### Calculated volume per atom and density of crystals of two elements

For 9 crystals of two elements, the table gives the volume per atom and density obtained from PBEsol+rVV10 calculations in VASP. The column of mean atomic mass needs no calculation, since it follows from the formula.

```
crystal    structure  mean atomic mass (u)  volume per atom (Å³)  density (g/cm³)
CaO           I4_1md                  28.0                 13.44            3.464
ZnS         wurtzite                  48.7                 19.19            4.216
ZnS           P6_3mc                  48.7                 19.17            4.220
CrBr2           C2/m                  70.6                 25.82            4.541
BeTe     zinc blende                  68.3                 22.01            5.153
SnS        CsCl type                  75.4                 21.09            5.936
YSb        rock salt                 105.3                 28.52            6.133
MoSe2       P6_3/mmc                  84.6                 19.82            7.090
PbSe       rock salt                 143.1                 28.21            8.423
```

Where the density is higher, the mean atomic mass is usually higher too. Compare BeTe and CrBr2. Although the density of BeTe is higher (5.153 g/cm³ against 4.541 g/cm³), its mean atomic mass (68.3 u) is lower than the 70.6 u of CrBr2. Compared with BeTe, CrBr2 has heavier atoms but a lower density, since they take up more room (25.82 Å³ against 22.01 Å³ per atom). Of all entries, PbSe shows the highest density and CaO the lowest, with 8.423 g/cm³ and 3.464 g/cm³ respectively.